Films with (111) faces that contain platinum compared by maximum atomic spin moment, mean nearest-neighbour distance and work function

Each row is one of 10 films with (111) faces that contain platinum, with its calculated maximum atomic spin moment, mean nearest-neighbour distance and work function. The method was r2SCAN, and the program was the unnamed code.

```
crystal          crystal structure                     film  max. spin moment of an atom (μB)  mean nearest-neighbour distance (Å)  work function (eV)
Fe2Co3Pt15(111)                  –  11 Å, Fe at the surface                             3.547                               2.6858               5.356
Ti2Co3Pt15(111)                  –  11 Å, Ti at the surface                             2.330                               2.6840               5.340
CoPt3(111)              Cu3Au type                    6.6 Å                             2.301                               2.6933               5.336
Zn2Co3Pt15(111)                  –  11 Å, Zn at the surface                             2.271                               2.6890               5.194
VPt3(111)               Cu3Au type                   13.6 Å                             1.837                               2.6882               5.182
GdZrPt6(111)                     –   9 Å, Zr at the surface                             6.985                               2.7980               5.148
MnPt3(111)              Cu3Au type                   11.3 Å                             4.248                               2.7336               5.143
GdScPt6(111)                     –   9 Å, Sc at the surface                             6.984                               2.8130               4.846
GdPt3(111)              Cu3Au type                    7.1 Å                             7.046                               2.8687               4.368
LaGdPt6(111)                     –   9 Å, La at the surface                             6.992                               2.8453               3.237
```

Sort the rows by mean nearest-neighbour distance, and the work function mostly falls. CoPt3(111) and VPt3(111) go against this. CoPt3(111) has the larger mean nearest-neighbour distance (2.6933 Å against 2.6882 Å) but the larger work function (5.336 eV against 5.182 eV). The mean nearest-neighbour distance ranges from 2.6840 Å for Ti2Co3Pt15(111) to 2.8687 Å for GdPt3(111).